Crystals of four elements: band gap and effective hole mass

The table below lists band gap and effective hole mass for 6 crystals of four elements, calculated with LDA in PySCF 2.15.1. These calculations start from structures relaxed earlier with r2SCAN.

\begin{tabular}{lrrr}
\hline
crystal & structure & band gap (eV) & hole mass (mₑ) \\
\hline
AlCdS2Cl & P2/m & 1.04 & 0.91 \\
Ag6AsPS6 & R3 & 1.01 & 0.58 \\
Cs2AgBiBr6 & Fm-3m & 1.00 & 0.37 \\
CsKSn2P2 & P3m1 & 0.54 & 0.30 \\
Ge4Sn3Te6Se & Cm & 0.39 & 0.19 \\
Pb4TeSeS2 & Fmm2 & 0.41 & 0.13 \\
\hline
\end{tabular}

On the whole, the band gap rises with the effective hole mass: where the effective hole mass is larger, the band gap is mostly larger too. The tendency does not hold for Ge4Sn3Te6Se and Pb4TeSeS2. Although Ge4Sn3Te6Se has the larger effective hole mass, 0.19 mₑ compared with 0.13 mₑ, its band gap of 0.39 eV is smaller than the 0.41 eV of Pb4TeSeS2. The band gap is largest for AlCdS2Cl, with 1.04 eV, and smallest for Ge4Sn3Te6Se, with 0.39 eV.